The following 7 elemental crystals are shown with mean nearest-neighbour distance and Fermi velocity. The calculations used PBEsol and were run in CP2K 2026.2.

```json
[
  {"crystal": "V (fcc)", "mean nearest-neighbour distance (Å)": 2.67, "mean Fermi velocity (×10⁵ m/s)": 3.6},
  {"crystal": "Ti (fcc)", "mean nearest-neighbour distance (Å)": 2.87, "mean Fermi velocity (×10⁵ m/s)": 3.6},
  {"crystal": "Ta (P6/mmm)", "mean nearest-neighbour distance (Å)": 2.70, "mean Fermi velocity (×10⁵ m/s)": 4.4},
  {"crystal": "W (fcc)", "mean nearest-neighbour distance (Å)": 2.83, "mean Fermi velocity (×10⁵ m/s)": 4.8},
  {"crystal": "Ta (fcc)", "mean nearest-neighbour distance (Å)": 2.96, "mean Fermi velocity (×10⁵ m/s)": 5.8},
  {"crystal": "Ag (fcc)", "mean nearest-neighbour distance (Å)": 2.89, "mean Fermi velocity (×10⁵ m/s)": 14.2},
  {"crystal": "Bi (Pm-3m)", "mean nearest-neighbour distance (Å)": 3.26, "mean Fermi velocity (×10⁵ m/s)": 16.7}
]
```

Of these crystals, Bi has the largest mean nearest-neighbour distance, at 3.26 Å. V has the smallest mean nearest-neighbour distance, at 2.67 Å. Where the Fermi velocity is higher, the mean nearest-neighbour distance is mostly larger as well. An exception is Ta (P6/mmm). It has a higher Fermi velocity than Ti (4.4 ×10⁵ m/s and 3.6 ×10⁵ m/s), yet a smaller mean nearest-neighbour distance (2.70 Å and 2.87 Å).